Volume per atom and density across crystals with the zinc-blende structure

Here are volume per atom and density for 11 crystals with the zinc-blende structure. None of these are measured. They were calculated with revPBE+D3(BJ) in the unnamed code.

<table>
<tr><th>crystal</th><th>volume per atom (Å³)</th><th>density (g/cm³)</th></tr>
<tr><td>CdTe</td><td>34.1</td><td>5.8</td></tr>
<tr><td>HgSe</td><td>29.1</td><td>8.0</td></tr>
<tr><td>GaSb</td><td>28.4</td><td>5.6</td></tr>
<tr><td>CdSe</td><td>28.2</td><td>5.6</td></tr>
<tr><td>HgS</td><td>25.6</td><td>7.5</td></tr>
<tr><td>InP</td><td>25.3</td><td>4.8</td></tr>
<tr><td>CdS</td><td>24.9</td><td>4.8</td></tr>
<tr><td>ZnSe</td><td>22.3</td><td>5.4</td></tr>
<tr><td>GaP</td><td>19.9</td><td>4.2</td></tr>
<tr><td>ZnS</td><td>19.1</td><td>4.2</td></tr>
<tr><td>AlN</td><td>10.4</td><td>3.3</td></tr>
</table>

Compare density and volume per atom. In most cases, the crystal with the higher density also has the larger volume per atom. HgS and GaSb are one exception. The density of HgS is higher (7.5 g/cm³ against 5.6 g/cm³). But its volume per atom is smaller (25.6 Å³ against 28.4 Å³). Recall the formula. Density equals mean atomic mass over volume per atom. Mass in u, volume in Å³, factor 1.6605 for g/cm³.